For 9 point defects in crystals that contain germanium I calculated the density of states near the Fermi level and distance to the site's neighbours with r2SCAN, using VASP. The results are in the table.

```
crystal      crystal structure                      defect  DOS within 0.4 eV of the Fermi level (states/eV per atom)  mean distance to neighbours (Å)
GeSb2Te4                  R-3m  Bi-doped, cell of 28 atoms                                                      0.428                            3.123
Ni4Pt3SiGe3               P3m1                    16.7% Sb                                                      0.422                            2.634
Hf2Ge                   I4/mcm  Sb-doped, cell of 24 atoms                                                      0.368                            2.862
Pt3SiGe                   Cmcm  Sb-doped, cell of 30 atoms                                                      0.306                            2.672
W2MoSi4Ge2                Fmm2  Ti-doped, cell of 27 atoms                                                      0.223                            2.651
W2Si3Ge                     Cm                      25% Ga                                                      0.191                            2.656
Si3GeC2                   Imm2                       25% P                                                      0.146                            2.271
SiGe2C                     R3m                      25% Ga                                                      0.145                            2.255
Si2GeC                    P3m1  As-doped, cell of 32 atoms                                                      0.109                            2.418
```

There was a general tendency for a larger distance to the site's neighbours to go with a higher density of states near the Fermi level. One exception was Sb-doped Pt3SiGe: its distance to the site's neighbours was larger than that of Ni4Pt3SiGe3 with 16.7% Sb (2.672 Å against 2.634 Å), yet its density of states near the Fermi level was lower (0.306 states/eV per atom against 0.422 states/eV per atom). The 3 crystals that contain carbon had a mean distance to the site's neighbours of 2.315 Å, against 2.766 Å for the rest.